## Table of band gap, effective hole mass and effective electron mass for crystals that contain beryllium

For 9 crystals that contain beryllium, the band gap, effective hole mass and effective electron mass were calculated with GLLB-SC using GPAW, and the results are collected in the table below. The crystal structures were relaxed beforehand with r2SCAN. Unlike the other columns, the mean atomic mass requires no calculation, as it is fixed by the formula.

```
crystal         structure  band gap (eV)  hole mass (mₑ)  electron mass (mₑ)  mean atomic mass (u)
BeO              P4_2/mnm          10.91            1.26               0.592                 12.51
Be2SiSnP4             I-4           1.58            0.29               0.330                 36.09
BeSe             P4_2/mnm           4.68            0.58               0.470                 43.99
ZnBe5Cd3Hg3S12       P31m           1.85            0.54               0.228                 59.76
BeCd2SeS2            P3m1           2.01            0.41               0.186                 62.82
BeHgS2                R3m           1.85            0.46               0.187                 68.43
BeCd2Se3             P3m1           1.90            0.37               0.144                 78.46
ZnBeTe2              P3m1           2.73            0.33               0.361                 82.40
Zn2BeHg3Te6            Cm           0.54            0.11               0.045                125.60
```

Sorting the table by band gap shows the effective hole mass generally increasing as well, with some exceptions. The tendency does not hold for ZnBeTe2 and ZnBe5Cd3Hg3S12. The band gap is 2.73 eV for ZnBeTe2 and 1.85 eV for ZnBe5Cd3Hg3S12, while the effective hole mass is 0.33 mₑ and 0.54 mₑ respectively, so the effective hole mass of ZnBeTe2 is smaller. In terms of effective hole mass, the extremes are BeO (1.26 mₑ) and Zn2BeHg3Te6 (0.11 mₑ).